Calculations with PBE in GPAW gave the change in volume per atom and density of states near the Fermi level listed here. The table holds 10 point defects in crystals that contain tungsten.

| crystal | crystal structure | defect | change in volume (%) | DOS within 0.4 eV of the Fermi level (states/eV per atom) |
|---|---|---|---|---|
| WMoSi2Ge2 | P4mm | Mn-doped, cell of 24 atoms | −1.17 | 0.2 |
| W3MoSi5Ge3 | Cm | 16.7% Zn | −0.07 | 0.3 |
| Ta3WN4 | P-6m2 | 25% O | 9.29 | 0.3 |
| WMoB4 | P-6m2 | 25% V | −1.13 | 0.3 |
| ZrGa6W | C2/m | 5.56% Ge | 0.48 | 0.3 |
| WMoAsP3 | Cm | 16.7% Se | 0.33 | 0.4 |
| VWN2 | P-6m2 | 25% O | 9.04 | 0.4 |
| Ti3Al2W3C4 | P-3m1 | 16.7% Fe | −0.25 | 0.4 |
| W | bcc | 12.5% Nb | 1.17 | 0.4 |
| HfW2 | cubic Laves | Mo-doped, cell of 24 atoms | −1.10 | 0.5 |

The change in volume per atom ranges from −1.17 % for Mn-doped WMoSi2Ge2 to 9.29 % for Ta3WN4 with 25% O. Change in volume per atom does not tell us much about density of states near the Fermi level here. There is no clear pattern. Consider the 4 crystals that contain molybdenum. On average their change in volume per atom is −0.51 %. The remaining crystals average 3.10 %.